### Minimum direct gap and density for crystals that contain magnesium

This memo covers 6 crystals that contain magnesium. Their minimum direct gap and density were calculated with VASP using r2SCAN0, and the results are tabulated below.

| crystal | minimum direct gap (eV) | density (g/cm³) |
|---|---|---|
| Mg2GaIn3O8 (R-3m) | 4.9 | 5.86 |
| MgO (rock salt) | 8.1 | 3.69 |
| MgZn2BeTe4 (P3m1) | 3.6 | 5.00 |
| Mg2Al3GaO8 (R-3m) | 7.9 | 4.10 |
| MgBeCd2Te4 (P3m1) | 3.1 | 5.10 |
| MgBeHg2Te4 (P3m1) | 1.9 | 6.28 |

MgBeHg2Te4 shows the highest density in the table, at 6.28 g/cm³, whilst MgO shows the lowest, at 3.69 g/cm³. A higher density tends to go with a smaller minimum direct gap, although not in every case.

Compare Mg2GaIn3O8 with MgZn2BeTe4: density 5.86 g/cm³ against 5.00 g/cm³, minimum direct gap 4.9 eV against 3.6 eV. Here the higher density comes with a larger minimum direct gap, contrary to the tendency. Averaged over the 3 crystals that contain tellurium, the density is 5.46 g/cm³. For the others the mean is 4.55 g/cm³.